Volume per atom and band gap of crystals of space group Cmcm

Each of the 10 crystals of space group Cmcm in this table has its volume per atom and band gap from a PBE+D3(BJ) calculation run in VASP.

\begin{tabular}{lrr}
\hline
crystal & volume per atom (Å³) & band gap (eV) \\
\hline
SnTe5 & 31.84 & 0.0 \\
YTe3 & 29.00 & 0.0 \\
CuO2 & 9.40 & 0.0 \\
AgO2 & 11.97 & 0.0 \\
AuO2 & 13.92 & 0.0 \\
NbCuSe2O7 & 13.46 & 0.3 \\
CuBiSCl2 & 21.26 & 0.7 \\
W3MoSe8 & 19.84 & 0.8 \\
LiAgS & 17.58 & 1.5 \\
NaBBr4 & 28.33 & 4.2 \\
\hline
\end{tabular}

As far as this table goes, band gap and volume per atom appear unrelated. Averaged over the 4 crystals that contain oxygen, the volume per atom comes to 12.19 Å³. For the others it is 24.64 Å³.